Films with (10-10) faces that contain ruthenium and their calculated mean nearest-neighbour distance and surface energy

This brief covers 7 films with (10-10) faces that contain ruthenium. Their mean nearest-neighbour distance and surface energy, as listed in the table, were calculated with PET-OMat-S in UPET 0.3.1.

| crystal | crystal structure | film | mean nearest-neighbour distance (Å) | surface energy (J/m²) |
|---|---|---|---|---|
| NiRuSi(10-10) | P-62m | 11.5 Å | 2.39 | 2.057 |
| IrRu(10-10) | P-3m1 | 7.0 Å | 2.63 | 2.672 |
| TiNb3Al2Ru6(10-10) | P-3m1 | 11.3 Å | 2.59 | 2.462 |
| RuRe(10-10) | P-3m1 | 9.5 Å | 2.65 | 2.806 |
| Ru(10-10) | hcp | 7.0 Å | 2.62 | 2.821 |
| TiNbAl2Ru4(10-10) | R-3m | 5.0 Å | 2.50 | 2.624 |
| ZrRuAs(10-10) | P-62m | 5.7 Å | 2.58 | 1.863 |

The largest mean nearest-neighbour distance in the table belongs to RuRe(10-10) (2.65 Å). The smallest belongs to NiRuSi(10-10) (2.39 Å). Crystals with a higher surface energy tend to have a larger mean nearest-neighbour distance as well. NiRuSi(10-10) and ZrRuAs(10-10) run against this tendency. The surface energy of NiRuSi(10-10) is higher (2.057 J/m² against 1.863 J/m²), yet its mean nearest-neighbour distance is smaller (2.39 Å against 2.58 Å).